optB88-vdW calculations in SIESTA 5.4.2 gave the work function and density of states near the Fermi level listed here for 14 films that contain nickel. The geometries come from an earlier relaxation with PBEsol.

| crystal | crystal structure | film | work function (eV) | DOS within 0.2 eV of the Fermi level (states/eV per atom) |
|---|---|---|---|---|
| NiCu(10-10) | R-3m | 5.7 Å | 4.89 | 1.32 |
| Fe2NiPt(110) | Pmmm | 6.3 Å | 4.94 | 0.83 |
| FeNi2(001) | P2/m | 6.0 Å | 4.88 | 1.02 |
| Co4NiPt2(100) | C2/m | 8.5 Å | 4.91 | 1.27 |
| Ni3Ru(100) | Pmmn | 6.2 Å | 5.17 | 1.85 |
| Ti2Ni2GeSn(110) | – | 8 Å, Sn at the surface | 4.45 | 0.62 |
| MnFeNiPd(110) | P4mm | 5.7 Å | 4.46 | 0.79 |
| Ni2AgSn(110) | Heusler | 8.6 Å | 4.62 | 0.63 |
| HfNiSi4(11-20) | R-3m | 3.7 Å | 4.22 | 0.49 |
| TiNiGe2(100) | Pmn2_1 | 5.8 Å | 4.46 | 0.78 |
| Al2NiRh(110) | P4/mmm | 6.2 Å | 4.74 | 0.51 |
| FeNiPt2(110) | Pmmm | 4.3 Å | 5.17 | 1.20 |
| AlNi3(111) | Cu3Au type | 8.1 Å | 4.72 | 1.01 |
| NiPtSiGe(010) | P2_1/m | 5.3 Å | 4.76 | 0.55 |

Crystals with a higher density of states near the Fermi level mostly have a larger work function as well. MnFeNiPd(110) goes against this: its density of states near the Fermi level is higher than that of NiPtSiGe(010) (0.79 states/eV per atom against 0.55 states/eV per atom), yet its work function is smaller (4.46 eV against 4.76 eV). TiNiGe2(100) and Al2NiRh(110) form one more exception, as TiNiGe2(100) has the higher density of states near the Fermi level of the two (0.78 states/eV per atom and 0.51 states/eV per atom) but a smaller work function (4.46 eV and 4.74 eV).